For this report I calculated the bulk moduli of 10 crystals that contain aluminium, using r2SCAN in the unnamed code, and the results are gathered in the table below. The mean atomic mass is fixed by the formula, so it is not one of the calculated results.

```
crystal  structure  bulk modulus (GPa)  mean atomic mass (u)
BaAl4       I4/mmm                  54                    49
Al12W         Im-3                  96                    39
Al2Cu       P4/mmm                 102                    39
TiAl         P-6m2                 113                    37
AuAl2     fluorite                 125                    84
LiAlO2        R-3m                 150                    16
Cu3Al        Pm-3m                 151                    54
AlPd     CsCl type                 170                    67
CdAl2O4     spinel                 196                    33
AlRh     CsCl type                 215                    65
```

For these crystals, the mean atomic mass and the bulk modulus seem to vary independently of each other. The bulk modulus ranges from 54 GPa for BaAl4 up to 215 GPa for AlRh.